Results for crystals that contain yttrium: Debye temperature and shear modulus

The table below collects the Debye temperature and shear modulus of 17 crystals that contain yttrium, all of which were calculated with SevenNet-l3i5+D3(BJ) in SevenNet 0.13.0.

```
crystal               elastic Debye temperature (K)  shear modulus (GPa)
YPtSb (half-Heusler)                          239.6                 40.4
YPdSb (half-Heusler)                          251.1                 34.8
La3YO6 (Pm)                                   273.2                 26.3
YNiSb (half-Heusler)                          279.4                 37.9
Lu3YO6 (Pm)                                   323.5                 47.0
LaLu2YO6 (Pm)                                 334.9                 46.8
YGaIn4N6 (P3)                                 367.6                 47.3
Y3AlGa2N6 (Cm)                                385.6                 39.0
YScTa2O8 (P2)                                 395.4                 52.5
YGaO3 (R32)                                   481.2                 61.8
Gd3YSc4O12 (Pm)                               500.2                 75.5
GdYSc2O6 (Pmn2_1)                             520.2                 75.8
YSc2In3N6 (C2/m)                              521.2                 89.0
Y4Hf3TiO14 (R-3m)                             523.2                 93.5
YSc2In2N5 (C2/m)                              556.9                 96.6
YScO3 (Pnma)                                  568.0                 76.3
YSc4N5 (C2/m)                                 772.2                135.6
```

In most cases, a crystal whose shear modulus is higher than that of another also has the higher Debye temperature of the two, though some pairs depart from this pattern. Lu3YO6 runs against this tendency: its shear modulus of 47.0 GPa is higher than that of Y3AlGa2N6 (39.0 GPa), yet its Debye temperature, 323.5 K, is lower than the 385.6 K found for Y3AlGa2N6.

Likewise, YPtSb has a higher shear modulus than La3YO6, with 40.4 GPa as opposed to 26.3 GPa, but its Debye temperature is lower: 239.6 K for YPtSb and 273.2 K for La3YO6. No uniform trend in the shear modulus is found along YNiSb 37.9 GPa, YPdSb 34.8 GPa, YPtSb 40.4 GPa, even though only one element is exchanged for the next one down its group. Averaging the shear modulus separately gives 85.9 GPa for the 7 crystals that contain scandium and 47.5 GPa for the rest of the table.